Crystals of two elements and their calculated Fermi velocity and density of states near the Fermi level

The following table holds calculated values. It gives the Fermi velocity and density of states near the Fermi level for 18 crystals of two elements. The calculations used PBE in FLEUR. Before these calculations, the structures were relaxed with another method. That method was PBEsol. The formula of each crystal gives its mean atomic mass. No calculation is involved in that value.

| crystal | structure | mean Fermi velocity (×10⁵ m/s) | mean atomic mass (u) | DOS within 0.2 eV of the Fermi level (states/eV per atom) |
|---|---|---|---|---|
| AlNi3 | P-6m2 | 2.3 | 50.77 | 1.25 |
| MoP | zinc blende | 2.6 | 63.46 | 1.04 |
| TiAs | NiAs type | 2.7 | 61.39 | 0.82 |
| HfH2 | fluorite | 2.9 | 60.17 | 0.40 |
| ZrTa | P-3m1 | 2.9 | 136.09 | 1.51 |
| CrC | WC type | 3.7 | 32.00 | 0.31 |
| FeAu | R-3m | 3.8 | 126.41 | 0.91 |
| InPt3 | Cu3Au type | 4.0 | 175.01 | 0.75 |
| NiMo | WC type | 4.5 | 77.32 | 0.95 |
| RhRu3 | P-6m2 | 5.4 | 101.53 | 0.84 |
| AlNi | WC type | 6.2 | 42.84 | 0.38 |
| MoP | WC type | 6.3 | 63.46 | 0.38 |
| Cu3Pt | C2/m | 6.8 | 96.43 | 0.36 |
| AlSb | rock salt | 8.9 | 74.37 | 0.57 |
| Ga2Pt | antifluorite | 10.5 | 111.51 | 0.38 |
| Ag2Sn | R-3m | 11.2 | 111.48 | 0.29 |
| Ge2Sn | I4/mmm | 12.1 | 87.99 | 0.51 |
| LiIn | CsCl type | 12.4 | 60.88 | 0.29 |

The table shows a tendency. The Fermi velocity mostly falls as the density of states near the Fermi level grows. Compare AlSb with CrC. The density of states near the Fermi level is higher for AlSb (0.57 states/eV per atom against 0.31 states/eV per atom). The Fermi velocity is higher for AlSb (8.9 ×10⁵ m/s against 3.7 ×10⁵ m/s). This runs against the tendency.